Crystals that contain calcium and their minimum direct gap, volume per atom and density

I ran revPBE calculations in SIESTA 5.4.2 for 9 crystals that contain calcium. The table gives their minimum direct gap, volume per atom and density. The mean atomic mass is simply taken from the composition. Measured volumes are usually slightly smaller than those from revPBE. So the densities here are probably slightly too low.

| crystal | structure | minimum direct gap (eV) | volume per atom (Å³) | density (g/cm³) | mean atomic mass (u) |
|---|---|---|---|---|---|
| CaTi2SnO6 | P4/mmm | 1.758 | 12.23 | 4.8 | 35 |
| CaTi2PbO6 | P4/mmm | 1.985 | 12.34 | 5.9 | 44 |
| CaCrO4 | I4_1/amd | 2.331 | 14.72 | 2.9 | 26 |
| CaTiO3 | Pnma | 2.374 | 11.63 | 3.9 | 27 |
| Ca4ZnO5 | I4/m | 3.066 | 13.71 | 3.7 | 31 |
| Ca2HfSnO6 | Fm-3m | 3.375 | 13.97 | 5.6 | 47 |
| CaLa2SnO6 | R-3 | 3.886 | 15.50 | 5.7 | 53 |
| BaCaHf2O6 | Amm2 | 3.905 | 14.61 | 7.2 | 63 |
| CaSnF6 | R-3 | 4.957 | 17.64 | 3.2 | 34 |

- Crystals with a larger minimum direct gap mostly have a larger volume per atom as well. It is a tendency, not a strict rule.
- Against this, CaTiO3 has a larger minimum direct gap than CaTi2PbO6 (2.374 eV against 1.985 eV). Its volume per atom, 11.63 Å³, is smaller than that of CaTi2PbO6, 12.34 Å³.
- A further case is Ca4ZnO5 next to CaCrO4. The minimum direct gap is 3.066 eV for Ca4ZnO5 and 2.331 eV for CaCrO4, which makes it larger for Ca4ZnO5. The volume per atom of Ca4ZnO5, at 13.71 Å³, is still smaller than that of CaCrO4, at 14.72 Å³.